### Calculated volume per atom, band gap, density of states near the Fermi level and formation energy of crystals that contain barium

Using VASP with PBE, I obtained volume per atom, band gap, density of states near the Fermi level and formation energy for 12 crystals that contain barium. These are listed in the table.

```
crystal,structure,volume per atom (Å³),band gap (eV),DOS within 0.2 eV of the Fermi level (states/eV per atom),formation energy (eV/atom)
BaScInSi2,Cmmm,25.2,0.00,0.5,-0.3138
Ba2SbI,P4/mmm,45.2,0.00,0.2,-1.3635
BaLuAl4Ge4,P2/m,22.8,0.00,0.2,-0.3387
BaCaNb2O6,Amm2,13.5,0.00,0.3,-2.8276
Ba2VSiO6,P4/mmm,11.8,0.00,0.3,-2.6017
BaHfTi2O6,P4/mmm,12.1,0.00,0.5,-2.7004
BaTiSb2,I4/mmm,31.3,0.00,0.9,-0.6268
BaHfBiSb,R3m,33.6,0.00,0.2,-0.6018
BaCaNb2O6,P4mm,13.7,0.00,0.3,-2.8126
Ba2NbRuO6,P4/mmm,13.7,0.00,0.3,-2.3807
Ba2Ru2N3F3,Fmm2,19.6,0.00,0.2,-1.3793
BaCr2As2,I4/mmm,22.0,0.00,0.7,-0.5188
```

As a rule, the volume per atom is larger where the formation energy is higher, though not in every case. This does not hold for BaLuAl4Ge4 and Ba2SbI. Although BaLuAl4Ge4 has the higher formation energy (-0.3387 eV/atom against -1.3635 eV/atom), its volume per atom of 22.8 Å³ is smaller than that of Ba2SbI, 45.2 Å³. Ba2SbI and Ba2Ru2N3F3 have nearly the same formation energy (-1.3635 eV/atom and -1.3793 eV/atom), but clearly different volumes per atom: 45.2 Å³ and 19.6 Å³.